**Effective electron mass and minimum direct gap of single layers**

This file covers 11 single layers. Their effective electron mass and minimum direct gap are results of calculations with LDA (VWN) in FLEUR, not measured values. The geometries used here were obtained from an earlier relaxation with PBE+D3(BJ).

\begin{tabular}{lrr}
\hline
crystal & electron mass (mₑ) & minimum direct gap (eV) \\
\hline
CaClF & 0.8 & 3.6 \\
WS2 & 0.3 & 1.9 \\
ZrNCl & 0.6 & 2.1 \\
PtS2 & 0.4 & 1.8 \\
MgI2 & 0.4 & 3.9 \\
SnS2 & 0.4 & 1.7 \\
In2TeSe & 0.2 & 1.0 \\
MoS2 & 0.5 & 1.8 \\
Sb2S3 & 0.1 & 1.0 \\
ZrSe2 & 0.3 & 1.0 \\
Bi2TeSe2 & 0.1 & 1.2 \\
\hline
\end{tabular}

The minimum direct gap and the effective electron mass broadly increase together: where the minimum direct gap is larger, the effective electron mass is usually larger. One case that departs from this is WS2, whose minimum direct gap of 1.9 eV exceeds the 1.7 eV of SnS2, while its effective electron mass of 0.3 mₑ is smaller than the 0.4 mₑ of SnS2. Of the crystals listed, 3 contain selenium. Their mean effective electron mass is 0.2 mₑ, against 0.4 mₑ for the remainder.